**Crystals that contain molybdenum: minimum direct gaps**

This table gives calculated values of the minimum direct gaps for 10 crystals that contain molybdenum. The calculations used HSE06@PBE as implemented in GPAW 26.7.0. The calculations start from structures that had already been relaxed with rVV10. The column for mean atomic mass is derived from the formula rather than from the calculations.

| crystal | mean atomic mass (u) | minimum direct gap (eV) |
|---|---|---|
| WMoTe4 (P-6m2) | 131.7 | 1.4 |
| WMoTe4 (P-3m1) | 131.7 | 1.3 |
| WMoTe4 (Pmmn) | 131.7 | 1.3 |
| WMoTe2Se2 (P3m1) | 115.5 | 1.0 |
| Mo2Te3Se (P3m1) | 108.9 | 1.2 |
| WMoSe4 (P-3m1) | 99.3 | 1.8 |
| MoTeS (Cm) | 85.2 | 1.7 |
| MoSe2 (R3m) | 84.6 | 1.8 |
| WMoS4 (P-3m1) | 68.0 | 2.1 |
| WMo3S12 (Pm) | 53.5 | 1.9 |

- Crystals with a higher mean atomic mass tend to have a smaller minimum direct gap.
- WMoTe4 (P-6m2) and Mo2Te3Se go against this tendency. The mean atomic mass of WMoTe4 (P-6m2) is higher (131.7 u against 108.9 u), while its minimum direct gap is larger: 1.4 eV against 1.2 eV.
- The same holds for WMoTe4 (P-3m1) and WMoTe2Se2: although WMoTe4 (P-3m1) has a higher mean atomic mass, 131.7 u compared with 115.5 u, its minimum direct gap (1.3 eV) is larger than that of WMoTe2Se2 (1.0 eV).